Below are the calculated outward shift of the neighbours, maximum shift of a host atom and defect formation energy of 9 point defects in crystals that contain antimony. All values come from r2SCAN calculations in the unnamed plane-wave code.

| crystal | crystal structure | defect | mean outward shift of neighbours (Å) | max. shift of a host atom (Å) | defect formation energy (eV) |
|---|---|---|---|---|---|
| NaSb | P2_1/c | Na-on-Sb antisite (site 2 of 2), cell of 32 atoms | 0.2 | 0.50 | 1.55 |
| ScNiSb | half-Heusler | Sc-on-Ni antisite, cell of 24 atoms | 0.2 | 0.27 | 4.60 |
| Ga7Sb4As3 | Cm | As-on-Ga antisite (site 1 of 7), cell of 28 atoms | 0.1 | 0.24 | 1.82 |
| Y4Bi3Sb | Pm-3m | Bi-on-Sb antisite, cell of 32 atoms | 0.0 | 0.03 | 0.51 |
| NaCdSb | Pnma | Cd-on-Na antisite, cell of 24 atoms | 0.0 | 0.20 | 1.75 |
| AlGaInSb2P | C222_1 | P vacancy, cell of 23 atoms | −0.1 | 0.90 | 2.99 |
| Bi4Sb2Te9 | – | Bi-on-Te antisite (next to 3 Bi), sheet, cell of 30 atoms | −0.1 | 0.16 | 1.20 |
| Ga4Sb2AsP | Cm | Ga-on-Sb antisite (site 1 of 2), cell of 32 atoms | −0.2 | 0.21 | 1.19 |
| Al4Ga2Sb5As | P3m1 | Sb vacancy (site 2 of 5), cell of 35 atoms | −0.4 | 0.81 | 3.69 |

The defect formation energy ranges from 0.51 eV for the Bi-on-Sb antisite in Y4Bi3Sb to 4.60 eV for the Sc-on-Ni antisite in ScNiSb. Crystals with a higher defect formation energy mostly have a larger maximum shift of a host atom as well.

The Sc-on-Ni antisite in ScNiSb and the P vacancy in AlGaInSb2P run against this tendency. The defect formation energy is 4.60 eV for the Sc-on-Ni antisite in ScNiSb and 2.99 eV for the P vacancy in AlGaInSb2P, but the maximum shift of a host atom of the Sc-on-Ni antisite in ScNiSb, 0.27 Å, is smaller than that of the P vacancy in AlGaInSb2P, 0.90 Å. The As-on-Ga antisite in Ga7Sb4As3 is also an exception: its defect formation energy is higher than that of the Na-on-Sb antisite in NaSb (1.82 eV against 1.55 eV), yet its maximum shift of a host atom is smaller (0.24 Å against 0.50 Å).